For 7 point defects in crystals that contain oxygen, the maximum atomic spin moment and maximum gap near the Fermi level given below were calculated with MS2 using GPAW 26.7.0. Before these calculations, the crystal structures had been relaxed with PBEsol.

| crystal | crystal structure | defect | max. spin moment of an atom (μB) | max. gap near the Fermi level (eV) |
|---|---|---|---|---|
| CsReO4 | I4_1/amd | W-doped, cell of 24 atoms | 0.2 | 3.8 |
| HfTi3O8 | P2/m | 12.5% Cl | 0.4 | 2.2 |
| Hf2TiVO8 | Cm | 12.5% N | 0.0 | 1.9 |
| KAlGeO4 | P31c | 25% Si | 0.2 | 2.3 |
| Si3GeO8 | C2/m | 12.5% N | 0.3 | 2.0 |
| ZrO2 | P2_1/c | Zr vacancy, cell of 23 atoms | 0.5 | 2.6 |
| RbSn2P3O12 | R-3 | Bi-doped, cell of 36 atoms | 0.2 | 2.7 |

Knowing the maximum gap near the Fermi level of a crystal in this table says little about its maximum atomic spin moment. The maximum gap near the Fermi level ranges from 1.9 eV for Hf2TiVO8 with 12.5% N to 3.8 eV for W-doped CsReO4.